### The volume per atom, formation energy and density of crystals of three elements

Using VASP at the PW91 level, the volume per atom, formation energy and density were worked out for 10 crystals of three elements, as the table shows. The column of mean atomic masses derived from the formulas, not from the calculations.

\begin{tabular}{lrrrrr}
\hline
crystal & structure & volume per atom (Å³) & mean atomic mass (u) & formation energy (eV/atom) & density (g/cm³) \\
\hline
MgAl2O4 & spinel & 9.70 & 20.32 & -3.103 & 3.48 \\
VCr2O4 & spinel & 10.82 & 31.28 & -1.874 & 4.80 \\
TaAlCo2 & P4/mmm & 13.24 & 81.45 & -0.364 & 10.22 \\
YVO4 & I4\_1/amd & 13.61 & 33.97 & -3.131 & 4.14 \\
Ti2CuRu & P4/mmm & 14.60 & 65.09 & -0.386 & 7.40 \\
TiTaSi & P3m1 & 16.86 & 85.63 & -0.068 & 8.44 \\
MgAg4Ge & P-6m2 & 18.17 & 88.07 & -0.026 & 8.05 \\
Hf4ZnAu & C2/m & 20.22 & 162.72 & -0.315 & 13.37 \\
SiSn2C & P-4m2 & 22.02 & 69.38 & 0.662 & 5.23 \\
Si2GeSn & Fmm2 & 26.27 & 61.88 & 0.182 & 3.91 \\
\hline
\end{tabular}

The formation energy and the volume per atom tended to go up together in this table. Not every pair followed this tendency. VCr2O4 had the higher formation energy (-1.874 eV/atom against -3.131 eV/atom for YVO4), yet its volume per atom was smaller: 10.82 Å³ against 13.61 Å³. The 3 crystals that contain oxygen had a mean volume per atom of 11.38 Å³, the rest one of 18.77 Å³. The volume per atom ranged from 9.70 Å³ for MgAl2O4 to 26.27 Å³ for Si2GeSn.